Worked example: surface energy, electron affinity and ionisation energy of films that contain lutetium

Consider the 7 films that contain lutetium in the table below, whose surface energy, electron affinity and ionisation energy have been obtained from r2SCAN calculations run in the unnamed plane-wave code.

| crystal | crystal structure | film | surface energy (J/m²) | electron affinity (eV) | ionisation energy (eV) |
|---|---|---|---|---|---|
| LuGaO3(11-20) | R3c | 8.1 Å | 1.363 | 3.56 | 6.7 |
| Lu2YN3(010) | Immm | 4.8 Å | 1.209 | 2.03 | 2.9 |
| LuVO4(110) | I4_1/amd | 7.5 Å | 0.972 | 4.86 | 7.9 |
| LuTaO4(010) | Pc | 5.0 Å | 0.886 | 3.27 | 7.8 |
| Ba3Lu2O6(101) | I4/mmm | 12.6 Å | 0.752 | 1.08 | 4.2 |
| Lu2Se3(010) | Immm | 8.3 Å | 0.478 | 3.74 | 5.6 |
| NaLuSeS(100) | I4_1md | 11.2 Å | 0.402 | 2.69 | 5.3 |

The ionisation energy is highest for LuVO4(110), at 7.9 eV, and lowest for Lu2YN3(010), at 2.9 eV. If we order the crystals by ionisation energy, the electron affinity mostly increases along the list, so a higher ionisation energy tends to come with a larger electron affinity. LuTaO4(010) and Lu2Se3(010) go against this tendency. LuTaO4(010) has the higher ionisation energy (7.8 eV against 5.6 eV), yet its electron affinity is smaller: 3.27 eV against 3.74 eV. The crystals LuVO4(110) and LuTaO4(010) have nearly the same ionisation energy, 7.9 eV and 7.8 eV, yet their electron affinity differs clearly: 4.86 eV against 3.27 eV. Among the crystals, 4 contain oxygen. Their mean ionisation energy is 6.7 eV, against 4.6 eV for the others.